# Computed maximum shift of a host atom and outward shift of the neighbours of point defects in crystals that contain germanium

The values of maximum shift of a host atom and outward shift of the neighbours in the table come from MACE-MPA-0 calculations in MACE 0.3.16 on 11 point defects in crystals that contain germanium.

| crystal | crystal structure | defect | max. shift of a host atom (Å) | mean outward shift of neighbours (Å) |
|---|---|---|---|---|
| Si14GeSn | P-4m2 | Si vacancy (site 1 of 4), cell of 63 atoms | 1.57 | -0.4 |
| SiGe3 | P3m1 | Ge vacancy (site 2 of 9), cell of 47 atoms | 0.30 | -0.3 |
| Hf3GeO8 | P-43m | O vacancy (4-fold site), cell of 23 atoms | 0.27 | -0.3 |
| ZnGeN2 | R3m | Ge-on-Zn antisite, cell of 28 atoms | 0.19 | -0.1 |
| TiGeO4 | Cmmm | Ge-on-Ti antisite, cell of 24 atoms | 0.04 | 0.0 |
| MgZnGe2O6 | R3 | Ge-on-Zn antisite, cell of 40 atoms | 0.06 | 0.0 |
| SiGe2 | P3m1 | Ge-on-Si antisite (site 1 of 2), cell of 24 atoms | 0.05 | 0.0 |
| Ti2Si3Ge | C222 | Ge-on-Ti antisite (site 1 of 3), cell of 24 atoms | 0.12 | 0.1 |
| Ge4SeS7 | R3m | S vacancy (site 2 of 3), cell of 23 atoms | 0.36 | 0.1 |
| GePb | zinc blende | Pb-on-Ge antisite, cell of 32 atoms | 0.21 | 0.2 |
| Ge3C | P6_3mc | Ge vacancy (next to 1 C), cell of 31 atoms | 0.45 | 0.4 |

Of all entries, the Si vacancy in Si14GeSn has the largest maximum shift of a host atom, at 1.57 Å, and the Ge-on-Ti antisite in TiGeO4 has the smallest, at 0.04 Å. Across the table, the maximum shift of a host atom gives no clear guide to the outward shift of the neighbours.